# Density and mean nearest-neighbour distance of crystals of space group P3m1 that contain oxygen

This section reports calculated density and mean nearest-neighbour distance for 7 crystals of space group P3m1 that contain oxygen. All values come from HSE06 calculations carried out in the unnamed plane-wave code.

```
crystal      density (g/cm³)  mean nearest-neighbour distance (Å)
Rb2KTaNb2O9             6.00                                2.062
Rb2KNb3O9               5.21                                2.049
RbK2Nb3O9               4.92                                2.049
MgZnO2                  4.25                                1.975
Rb2KTa3O9               7.61                                2.107
Rb2KTa2NbO9             6.80                                2.079
Zn8SO7                  5.42                                2.000
```

Crystals with a larger mean nearest-neighbour distance tend, on the whole, to have a higher density as well. RbK2Nb3O9 and Zn8SO7 illustrate an exception: the mean nearest-neighbour distance of RbK2Nb3O9 (2.049 Å) is larger than that of Zn8SO7 (2.000 Å), but the density of RbK2Nb3O9 (4.92 g/cm³) is lower than that of Zn8SO7 (5.42 g/cm³). The mean nearest-neighbour distance ranges from 1.975 Å for MgZnO2 up to 2.107 Å for Rb2KTa3O9.